Calculated bulk modulus and elastic constant C13 of crystals of space group P3m1

The table below gives the bulk modulus and elastic constant C13 of 6 crystals of space group P3m1, calculated with MEAM in LAMMPS.

| crystal | bulk modulus (GPa) | C13 (GPa) |
|---|---|---|
| FePd | 173 | 118 |
| FeCo2Ni | 199 | 130 |
| FeCoNi | 200 | 135 |
| Fe2Co7Ni | 204 | 138 |
| FeCo4Ni3 | 208 | 138 |
| Co7Pd3 | 233 | 173 |

Where the bulk modulus is higher, the elastic constant C13 is generally higher too. At 233 GPa, the bulk modulus of Co7Pd3 is the highest in the table. The bulk modulus of FePd, at 173 GPa, is the lowest.